Here are 8 crystals of space group Ima2 that contain tellurium with their lattice parameter b and formation energy. Every value comes from a MACE-MPA-0 calculation run in MACE.

```
crystal       b (Å)  formation energy (eV/atom)
Sn2TeS3     10.8907                     −0.2924
Hf2TeS3     10.6758                     −1.3802
RbK3Te4Se   10.5055                     −0.5784
Ge2TeS3     10.3925                     −0.0950
Mo2TeS3     10.1493                     −0.4831
HgCdTe2      9.4133                     −0.3406
NbAg3Te3Se   9.1709                     −0.3346
GaInTeSe     8.4521                     −0.4127
```

Knowing the lattice parameter b of a crystal here tells you little about its formation energy. No crystal in the table exceeds the lattice parameter b of Sn2TeS3, at 10.8907 Å, and none falls below that of GaInTeSe, at 8.4521 Å. Averaged over the 4 crystals that contain sulfur, the lattice parameter b is 10.5271 Å. Averaged over all the others, it is 9.3854 Å.